The table lists the volume per atom, band gap and density of 12 crystals of space group Pm that contain oxygen. All values were calculated with PW91 in SIESTA.

| crystal | volume per atom (Å³) | band gap (eV) | density (g/cm³) |
|---|---|---|---|
| TiV2WO8 | 10.7 | 0.00 | 6.0 |
| TiIr2WO8 | 11.1 | 0.00 | 9.3 |
| TiTa2WO8 | 11.5 | 0.00 | 8.7 |
| ZnHgS2O8 | 12.2 | 2.39 | 5.2 |
| Mg3ZnO4 | 12.4 | 2.54 | 3.4 |
| BaCaTi2O6 | 12.6 | 2.19 | 4.9 |
| TaVO5 | 12.8 | 0.86 | 5.8 |
| ZnHgSeSO8 | 12.9 | 1.61 | 5.4 |
| TaNbV2O10 | 13.3 | 1.60 | 4.8 |
| Mg3CdO4 | 13.5 | 1.70 | 3.8 |
| ZnHgSe2O8 | 13.5 | 1.17 | 5.7 |
| KScHfSnO6 | 14.2 | 2.37 | 5.6 |

The table shows a trend. Where the band gap is larger, the density is mostly lower. KScHfSnO6 is an exception. Its band gap is larger than that of TaNbV2O10 (2.37 eV against 1.60 eV). Yet its density is higher: 5.6 g/cm³ against 4.8 g/cm³. For the 3 crystals that contain tungsten, the band gap averages 0.00 eV. For the remaining crystals it averages 1.83 eV.